For 9 crystals of space group P4/nmm that contain oxygen, we report the band gaps as obtained from calculations with PBEsol, run in GPAW. The calculations start from crystal structures that had previously been relaxed with PBE. Unlike the other columns, the mean atomic mass is not calculated in these runs. It is derived from the formula alone.

| crystal | band gap (eV) | mean atomic mass (u) |
|---|---|---|
| YClO | 5.098 | 46.79 |
| CuBiSeO | 0.190 | 91.87 |
| YZnAsO | 1.142 | 61.30 |
| Zn3SiO5 | 1.680 | 33.80 |
| LiPd2BiO4 | 0.228 | 61.59 |
| BaNaZrBiO6 | 1.248 | 55.65 |
| WO3 | 0.496 | 57.96 |
| LiPd2AsO4 | 0.519 | 44.84 |
| NbPO5 | 3.191 | 29.12 |

In general, the band gap runs against the mean atomic mass: where the mean atomic mass is higher, the band gap is usually smaller. An example that runs the other way is YClO, whose mean atomic mass of 46.79 u is higher than the 33.80 u of Zn3SiO5, while its band gap, 5.098 eV, is larger than the 1.680 eV found for Zn3SiO5. The band gap is largest for YClO, with 5.098 eV, and smallest for CuBiSeO, with 0.190 eV.